**Table of Debye temperature and volume per atom for crystals that contain cobalt**

For 13 crystals that contain cobalt, the table gives the Debye temperature and volume per atom as calculated with MACE-MPA-0 in MACE 0.3.16.

| crystal | elastic Debye temperature (K) | volume per atom (Å³) |
|---|---|---|
| Co2NiCu (P4/mmm) | 477.05 | 11.2 |
| Co5Cu (Cm) | 450.75 | 11.1 |
| CoPtMo6 (Pm-3) | 355.26 | 15.2 |
| HfCo3Si4 (Pm) | 403.46 | 12.4 |
| TaNb2AlCo8 (Cm) | 425.38 | 12.4 |
| Cd2Co3Ni3C2 (Pmmm) | 408.95 | 11.4 |
| VCoN2 (R-3m) | 400.44 | 8.2 |
| FeCoNi6 (Pmm2) | 493.89 | 11.0 |
| Al5CoAg (Cm) | 347.60 | 15.2 |
| Co8BC3 (C2/m) | 436.04 | 9.2 |
| Fe2Co2Pt (R3m) | 355.11 | 12.7 |
| CoNi2Pd3 (Amm2) | 335.77 | 13.4 |
| Co2NiPt (P4/mmm) | 435.79 | 12.3 |

The Debye temperature tends to fall as the volume per atom rises. Compare Co2NiCu with VCoN2: the volume per atom is 11.2 Å³ and 8.2 Å³, so Co2NiCu has the larger volume per atom. The Debye temperature of Co2NiCu (477.05 K) is nevertheless higher than that of VCoN2 (400.44 K). The 3 crystals that contain platinum have a mean volume per atom of 13.4 Å³. The others have a mean of 11.6 Å³.